For 6 crystals of space group P3m1, VASP 6.6.1 calculations at the rSCAN level give the densities of states near the Fermi level shown below. Structural relaxation used a different method, PBE. Unlike the other columns, mean atomic mass is taken from the formula rather than calculated.

| crystal | mean atomic mass (u) | DOS within 0.2 eV of the Fermi level (states/eV per atom) |
|---|---|---|
| ZrPbBiN | 130.35 | 0.39 |
| GaCuO2 | 41.32 | 0.33 |
| Li3Cu5 | 42.32 | 0.32 |
| Li3Ag5 | 70.02 | 0.31 |
| Li3Au5 | 125.71 | 0.31 |
| TaSiC2 | 58.26 | 0.19 |

Of all entries, ZrPbBiN has the highest density of states near the Fermi level (0.39 states/eV per atom) and TaSiC2 the lowest (0.19 states/eV per atom). Sorting by density of states near the Fermi level leaves the mean atomic mass without a clear pattern.